**Table of maximum shift of a host atom and defect formation energy for point defects in crystals that contain selenium**

For 17 point defects in crystals that contain selenium, maximum shift of a host atom and defect formation energy were calculated with PBE+D3(BJ) in the unnamed code and are tabulated below.

\begin{tabular}{lrrrr}
\hline
crystal & crystal structure & defect & max. shift of a host atom (Å) & defect formation energy (eV) \\
\hline
Ga3InSe4 & P3m1 & Se vacancy (site 2 of 4), cell of 31 atoms & 0.16 & 3.064 \\
HfTaTeSe3 & Pm & Te-on-Se antisite (site 4 of 6), cell of 24 atoms & 0.07 & 0.840 \\
GaInSeS & P3m1 & In vacancy (next to 1 Ga and 3 S), cell of 31 atoms & 0.66 & 3.274 \\
Al2TeSe & R3m & Al interstitial, cell of 53 atoms & 1.65 & 1.604 \\
GaSe & R3m & Se interstitial, +2\% biaxial strain in the (0001) plane, cell of 65 atoms & 1.05 & 0.737 \\
Bi2SeO5 & Aem2 & O interstitial, cell of 33 atoms & 0.50 & -0.328 \\
ZrHf2Te3Se3 & P3m1 & Te vacancy (site 3 of 3), cell of 35 atoms & 0.02 & 3.228 \\
SiSe2 & Ibam & F interstitial, cell of 37 atoms & 0.65 & -1.710 \\
In8TeSe6S & Cm & Te interstitial, cell of 33 atoms & 1.25 & 1.304 \\
WMo3Se8 & P-6m2 & Se vacancy (site 3 of 4), cell of 35 atoms & 0.05 & 3.098 \\
Hf3TaTeSe7 & P3m1 & Se vacancy (site 1 of 7), cell of 35 atoms & 0.29 & 3.686 \\
WMoSe2S2 & P3m1 & S-on-Se antisite (site 3 of 4), cell of 36 atoms & 0.03 & -0.649 \\
Zr3HfSe7S & P3m1 & Hf-on-Zr antisite (site 1 of 3), cell of 36 atoms & 0.02 & 0.020 \\
GaIn3Se4 & P3m1 & O interstitial, cell of 33 atoms & 0.42 & -0.640 \\
W2Mo2TeSe7 & P3m1 & Se vacancy (site 5 of 7), cell of 35 atoms & 0.08 & 3.307 \\
Ga2In2TeSe3 & Cm & Se-on-Te antisite, +1\% biaxial strain in the (100) plane, cell of 32 atoms & 0.09 & -0.434 \\
W4SeS7 & P3m1 & S-on-Se antisite, cell of 48 atoms & 0.02 & -0.685 \\
\hline
\end{tabular}

The Se vacancy in Hf3TaTeSe7 shows the highest defect formation energy here (3.686 eV), while the F interstitial in SiSe2 shows the lowest (-1.710 eV). Sorting by the defect formation energy gives no clear trend in the maximum shift of a host atom. These defects carry no charge, and their energies assume atoms exchanged with the pure elements.